We calculated lattice parameter c and elastic constant C12 for 10 crystals of space group R-3c that contain oxygen with SevenNet-l3i5. SevenNet was used for all runs. The results are listed below.

```
crystal  c (Å)  C12 (GPa)
LiBiO3   14.48         65
LiNbO3   13.90         78
LiOsO3   13.15        125
In2O3    14.79        135
Al2O3    13.12        150
ScInO3   14.23        163
Ga2O3    13.62        164
Zr3O2    15.68        176
NbCuO3   14.41        188
ScAlO3   12.56       3312
```

Of all crystals listed, ScAlO3 has the highest elastic constant C12 (3312 GPa) and LiBiO3 the lowest (65 GPa). For these crystals, the lattice parameter c and the elastic constant C12 appear unrelated.